Computed formation energy, Poisson's ratio and mean nearest-neighbour distance for crystals that contain sulfur

For 8 crystals that contain sulfur, we calculated the formation energy, Poisson's ratio and mean nearest-neighbour distance. The calculations used rVV10 and were carried out in the unnamed code.

```
crystal,structure,formation energy (eV/atom),Poisson's ratio,mean nearest-neighbour distance (Å)
Sn4TeS7,P3m1,-0.42,0.27,2.6591
AsH5C4SO4,P-1,-0.43,0.33,1.2821
PH5C4SO4,P-1,-0.45,0.30,1.2669
H5C4SNO4,P-1,-0.53,0.33,1.2168
ZrSi3S8,P-3m1,-0.77,0.26,2.3886
Hf2Sn2SeS7,P3m1,-1.06,0.25,2.6092
Zr2Sn2SeS7,P3m1,-1.07,0.25,2.6196
Zr3SiS8,P-3m1,-1.34,0.27,2.4699
```

Crystals with a larger mean nearest-neighbour distance tend to have a lower Poisson's ratio. The tendency does not hold for Sn4TeS7 and Hf2Sn2SeS7. Of the two, Sn4TeS7 has the larger mean nearest-neighbour distance, at 2.6591 Å compared with 2.6092 Å. But its Poisson's ratio of 0.27 is higher than the 0.25 of Hf2Sn2SeS7.